### Crystals of two elements: volume per atom and density

Values of volume per atom and density for 10 crystals of two elements follow. They were calculated with PBE in VASP. Mean atomic masses follow from the formulas, not from the calculations.

| crystal | volume per atom (Å³) | mean atomic mass (u) | density (g/cm³) |
|---|---|---|---|
| BF (CsCl type) | 10.96 | 14.9 | 2 |
| Be7Te (P-3) | 11.64 | 23.8 | 3 |
| Ga2S3 (Cc) | 22.80 | 47.1 | 3 |
| Sr3P (Cu3Au type) | 33.73 | 73.5 | 4 |
| CsH4 (P6mm) | 11.37 | 27.4 | 4 |
| MoSe3 (P-62m) | 29.21 | 83.2 | 5 |
| Zn3Bi2 (R-3m) | 32.62 | 122.8 | 6 |
| BiTe4 (P-43m) | 36.59 | 143.9 | 7 |
| LaTa2 (cubic Laves) | 23.23 | 166.9 | 12 |
| Ta3N4 (Pm-3m) | 11.35 | 85.6 | 13 |

The highest density belongs to Ta3N4, at 13 g/cm³. The lowest density belongs to BF, at 2 g/cm³. Density and mean atomic mass tend to rise together. Ta3N4 is an exception: its density is higher than that of BiTe4 (13 g/cm³ against 7 g/cm³), yet its mean atomic mass is lower (85.6 u against 143.9 u). The volume per atom of BiTe4 is 36.59 Å³, against 11.35 Å³ for Ta3N4. This is why BiTe4 is less dense than Ta3N4 despite its heavier atoms.